## Table of effective electron mass, effective hole mass and band gap for crystals that contain zinc

Calculations with vdW-DF-cx, run in SIESTA 5.4.2, provide the effective electron mass, effective hole mass and band gap of the 11 crystals that contain zinc below. The crystal structures come from an earlier relaxation with a different method, PBEsol. The mean atomic mass listed here derives from the formula and needs no calculation.

```
crystal            mean atomic mass (u)  electron mass (mₑ)  hole mass (mₑ)  band gap (eV)
ZnBeO2 (I-42d)                     26.6               0.349            0.98           2.86
LiNbZnO4 (P4_122)                  32.7               0.918            2.55           2.91
MgZn2CdO4 (Amm2)                   41.4               0.185            0.53           0.79
Na2Zn2SeC (P4mm)                   44.6               0.121            0.80           0.64
ZnSnO3 (R32)                       46.4               0.181            1.67           1.16
MgZn2CdS4 (R3m)                    49.5               0.181            0.53           1.84
Zn8Se3S5 (P3m1)                    57.5               0.150            0.38           1.80
Zn5TeS4 (I-4m2)                    58.3               0.155            0.45           1.27
MgZnSe2 (P6_3mc)                   61.9               0.135            0.36           1.87
Zn3Cd5Se7S (R3m)                   83.9               0.081            0.27           0.76
Zn3Te2Se (P3m1)                    88.4               0.101            0.21           0.85
```

Crystals with a larger effective hole mass tend to have a lower mean atomic mass, though not in every case. Against the trend, the mean atomic mass of ZnSnO3 is higher than that of MgZn2CdO4, 46.4 u against 41.4 u, although its effective hole mass is larger, 1.67 mₑ against 0.53 mₑ. The effective hole mass ranges from 0.21 mₑ for Zn3Te2Se to 2.55 mₑ for LiNbZnO4.